**Films with (111) faces: computed surface energy and mean nearest-neighbour distance**

The table below lists the surface energy and mean nearest-neighbour distance of 10 films with (111) faces, all calculated with PET-OMat-S in UPET.

```
crystal	crystal structure	film	surface energy (J/m²)	mean nearest-neighbour distance (Å)
Ag2Ru(111)	antifluorite	3.6 Å	0.8	2.623
ScAl3(111)	Cu3Au type	7.1 Å	1.1	2.867
Nb(111)	bcc	3.8 Å	2.3	2.609
ZnPt3(111)	Cu3Au type	9.1 Å	1.3	2.729
MgAg3(111)	Cu3Au type	4.7 Å	0.7	2.908
AgSn2(111)	fluorite	3.9 Å	0.3	2.893
Mn3Ge(111)	Cu3Au type	6.2 Å	1.7	2.558
AlCu3(111)	Cu3Au type	6.4 Å	1.3	2.595
TiAl3(111)	Cu3Au type	9.1 Å	1.0	2.734
FePt3(111)	Cu3Au type	4.5 Å	1.6	2.639
```

- Nb(111) has the highest surface energy in the table, 2.3 J/m², and AgSn2(111) the lowest surface energy, 0.3 J/m².
- In most cases, a crystal with a larger mean nearest-neighbour distance has a lower surface energy.
- For ScAl3(111) and Ag2Ru(111) the tendency does not hold. With 2.867 Å, the mean nearest-neighbour distance of ScAl3(111) is larger than the 2.623 Å of Ag2Ru(111), yet its surface energy, 1.1 J/m², is higher than 0.8 J/m².
- A mean surface energy of 0.6 J/m² is found for the 3 crystals that contain silver, compared with 1.5 J/m² for the others.
- Nb(111) and AlCu3(111) have nearly the same mean nearest-neighbour distance, 2.609 Å and 2.595 Å, but clearly different surface energy, 2.3 J/m² and 1.3 J/m².